Computed density and volume per atom of crystals of space group I4_1/amd

I calculated the density and volume per atom of 17 crystals of space group I4_1/amd with PBE in VASP 6.6.1. The results are in the table. The mean atomic mass column comes from the formula, not from the calculations.

| crystal | density (g/cm³) | mean atomic mass (u) | volume per atom (Å³) |
|---|---|---|---|
| GaAuTe2 | 8.7 | 130.47 | 24.926 |
| NaTl | 6.7 | 113.69 | 28.251 |
| LaGe2 | 6.5 | 94.72 | 24.354 |
| SrGa2 | 4.9 | 75.69 | 25.797 |
| EuSi2 | 5.6 | 69.38 | 20.552 |
| LaAl2 | 4.7 | 64.29 | 22.512 |
| LiAg | 5.8 | 57.41 | 16.439 |
| FeNi | 8.4 | 57.27 | 11.377 |
| CeSnO4 | 5.8 | 53.80 | 15.487 |
| LiInO2 | 5.6 | 38.44 | 11.390 |
| BaNa4N2 | 2.7 | 36.76 | 22.440 |
| V2H | 5.9 | 34.30 | 9.646 |
| TiAl2 | 3.5 | 33.94 | 15.945 |
| CaMoO4 | 3.6 | 33.34 | 15.405 |
| Cu2SiO4 | 4.5 | 31.31 | 11.548 |
| SiGeO4 | 4.8 | 27.45 | 9.542 |
| LiCrF4 | 3.3 | 22.49 | 11.191 |

NaTl has the largest volume per atom in the table (28.251 Å³). The smallest volume per atom belongs to SiGeO4 (9.542 Å³). There is a tendency for the mean atomic mass to be higher in crystals whose volume per atom is larger. Not every pair follows the tendency. TiAl2 has a larger volume per atom than FeNi (15.945 Å³ against 11.377 Å³), yet its mean atomic mass of 33.94 u is lower than the 57.27 u of FeNi. The same kind of exception occurs for Cu2SiO4 and V2H. Although Cu2SiO4 has the larger volume per atom of the two (11.548 Å³ against 9.646 Å³), its mean atomic mass is lower: 31.31 u against 34.30 u.